**Calculated maximum atomic spin moment and density of states near the Fermi level across crystals that contain rhodium**

We computed maximum atomic spin moment and density of states near the Fermi level with LDA in VASP 6.6.1 for 10 crystals that contain rhodium, and the table gives the results. Before these calculations, the crystal structures were relaxed with a different method, PBEsol.

| crystal | max. spin moment of an atom (μB) | DOS within 0.2 eV of the Fermi level (states/eV per atom) |
|---|---|---|
| CoRh (R-3m) | 1.55 | 1.38 |
| CoRh (P3m1) | 1.62 | 1.45 |
| Mn2GaRh (P4/mmm) | 3.08 | 0.96 |
| FeRh (CsCl type) | 3.04 | 1.23 |
| CoPt2Rh (C2/m) | 1.77 | 1.56 |
| Fe2CoRh (Cmmm) | 2.81 | 1.14 |
| Fe4Co3Rh (P4/mmm) | 2.71 | 1.00 |
| CoRh (WC type) | 1.67 | 1.49 |
| MnRh2Sn (Heusler) | 3.62 | 0.58 |
| Co2Rh (Immm) | 1.42 | 1.85 |

There is a clear tendency in the table for a higher density of states near the Fermi level to come with a smaller maximum atomic spin moment. The tendency does not hold for CoPt2Rh compared with CoRh (R-3m). Although the density of states near the Fermi level of CoPt2Rh is higher, at 1.56 states/eV per atom against 1.38 states/eV per atom, its maximum atomic spin moment of 1.77 μB is larger than the 1.55 μB of CoRh (R-3m).

Fe4Co3Rh and FeRh form one more exception. Although FeRh has the higher density of states near the Fermi level (1.23 states/eV per atom, compared with 1.00 states/eV per atom for Fe4Co3Rh), the maximum atomic spin moment of FeRh is larger, at 3.04 μB against 2.71 μB. Taking the 7 crystals that contain cobalt on their own gives a mean density of states near the Fermi level of 1.41 states/eV per atom, against 0.92 states/eV per atom for the others.